Below are 11 crystals of three elements. Their effective hole mass and band gap were computed at the PBE level with CP2K. The crystal structures were relaxed beforehand with rev-vdW-DF2.

| crystal | hole mass (mₑ) | band gap (eV) |
|---|---|---|
| Hf2Se3S (Cm) | 0.27 | 0.573 |
| Al2PCl (P-6m2) | 0.80 | 0.787 |
| Ga2PBr (P-6m2) | 0.87 | 0.915 |
| W3MoTe8 (P-6m2) | 0.51 | 0.899 |
| TiSnS4 (P-3m1) | 0.74 | 0.342 |
| GaBP2 (P-6m2) | 0.66 | 0.818 |
| Ga2PCl (P-6m2) | 1.01 | 0.800 |
| Sn3PbO4 (Cm) | 1.02 | 1.274 |
| Na2ReI6 (R-3) | 2.08 | 0.777 |
| Ni3PtO8 (P-3m1) | 2.89 | 0.612 |
| GaSBr (Pmmn) | 0.70 | 1.441 |

Plotting the effective hole mass against the band gap would give a scattered picture. In this table the two show no clear connection. The band gap hardly separates Al2PCl from Na2ReI6: 0.787 eV against 0.777 eV. The effective hole mass separates them clearly: 0.80 mₑ against 2.08 mₑ. The mean effective hole mass depends on the group. It is 0.57 mₑ for the 3 crystals that contain sulfur. It is 1.23 mₑ for those that do not.